**Density and volume per atom in a set of crystals that contain cadmium**

This table collects r2SCAN+rVV10 results for the density and volume per atom of 11 crystals that contain cadmium. I performed the calculations with VASP. Unlike the other columns, the mean atomic mass requires no calculation and is derived from the formula alone.

```
crystal     structure  mean atomic mass (u)  density (g/cm³)  volume per atom (Å³)
CdSe        rock salt                  95.7              7.0                  22.8
ZnCd2Te3         Cmmm                 112.2              5.9                  31.3
CdF2         P6_3/mmc                  50.1              6.1                  13.7
CdF2         fluorite                  50.1              6.4                  13.0
CdSe         wurtzite                  95.7              5.6                  28.6
CdSe2          rutile                  90.1              5.6                  26.9
CdTe      zinc blende                 120.0              5.7                  34.8
Mg2CdS3          Immm                  42.9              3.9                  18.4
CdS         rock salt                  72.2              6.0                  20.1
Be3CdSe4        P-43m                  56.9              4.8                  19.6
GaCdH5         P4/mmm                  26.7              5.3                   8.4
```

I find the largest volume per atom for CdTe and the smallest for GaCdH5, at 34.8 Å³ and 8.4 Å³ respectively. Crystals with a larger volume per atom tend to have a higher mean atomic mass as well. Compare Mg2CdS3 and CdF2 (fluorite). The volume per atom of Mg2CdS3 is larger (18.4 Å³ against 13.0 Å³), but its mean atomic mass is lower (42.9 u against 50.1 u), contrary to the tendency.